Point defects in crystals that contain oxygen and their outward shift of the neighbours and maximum shift of a host atom

Calculations with CHGNet 0.3.0 in the chgnet package provided the outward shift of the neighbours and maximum shift of a host atom for the 8 point defects in crystals that contain oxygen in the following table.

```
crystal     crystal structure                                      defect  mean outward shift of neighbours (Å)  max. shift of a host atom (Å)
Ba2SrTi3O9               Pmm2                Ba vacancy, cell of 29 atoms                                  0.03                           0.15
Si3GeO8                  Cmmm  Si vacancy (site 1 of 2), cell of 23 atoms                                  0.11                           0.17
YAl3O6                   C2/m  Al vacancy (5-fold site), cell of 29 atoms                                  0.12                           0.48
Ba2ZnMoO6               Fm-3m         Zn-on-Mo antisite, cell of 40 atoms                                  0.13                           0.13
TiVO4                      Pc                 V vacancy, cell of 35 atoms                                  0.17                           0.25
MgZnGe4O10               Amm2  Ge vacancy (site 2 of 2), cell of 47 atoms                                  0.25                           1.15
K6MnO4                 P6_3mc                Mn vacancy, cell of 43 atoms                                  0.35                           1.10
VInO4                    P2/c                 V vacancy, cell of 23 atoms                                  0.37                           0.54
```

At 0.37 Å, the outward shift of the neighbours of the V vacancy in VInO4 is the largest in the table, while the Ba vacancy in Ba2SrTi3O9 has the smallest, 0.03 Å. Where the outward shift of the neighbours is larger, the maximum shift of a host atom is in most cases larger too. For the Zn-on-Mo antisite in Ba2ZnMoO6 and the Si vacancy in Si3GeO8, the tendency is reversed. Although the Zn-on-Mo antisite in Ba2ZnMoO6 has the larger outward shift of the neighbours (0.13 Å against 0.11 Å), its maximum shift of a host atom of 0.13 Å is smaller than that of the Si vacancy in Si3GeO8, 0.17 Å.